This table holds the maximum atomic spin moment, volume per atom and formation energy for 8 crystals that contain sodium. None of it is measured: the numbers were computed with PBE+U, using VASP.

```
crystal      structure  max. spin moment of an atom (μB)  volume per atom (Å³)  formation energy (eV/atom)
NaVCr3O8            Cm                              2.89                 11.21                       -2.20
NaCoSi2O6         C2/c                              3.12                 11.08                       -2.58
Na3MnFe3O8        R-3m                              4.28                 11.53                       -1.85
Na2Ca2V3O10     I4/mmm                              0.44                 11.62                       -2.62
NaYFe6O8           R-3                              3.73                 12.12                       -1.82
Na3Cr2CoO6        C2/m                              2.92                 10.37                       -2.03
Na2VGeO5        P4/nmm                              1.04                 13.05                       -2.28
Na5NiF8           C2/m                              2.33                 14.62                       -2.68
```

The highest formation energy belongs to NaYFe6O8, with -1.82 eV/atom, and the lowest formation energy to Na5NiF8, with -2.68 eV/atom. There is a rough trend in the table: a higher formation energy mostly comes with a larger maximum atomic spin moment. Take NaVCr3O8 (formation energy -2.20 eV/atom, maximum atomic spin moment 2.89 μB) and NaCoSi2O6 (formation energy -2.58 eV/atom, maximum atomic spin moment 3.12 μB). The first has the higher formation energy, but its maximum atomic spin moment is smaller, which goes against the trend.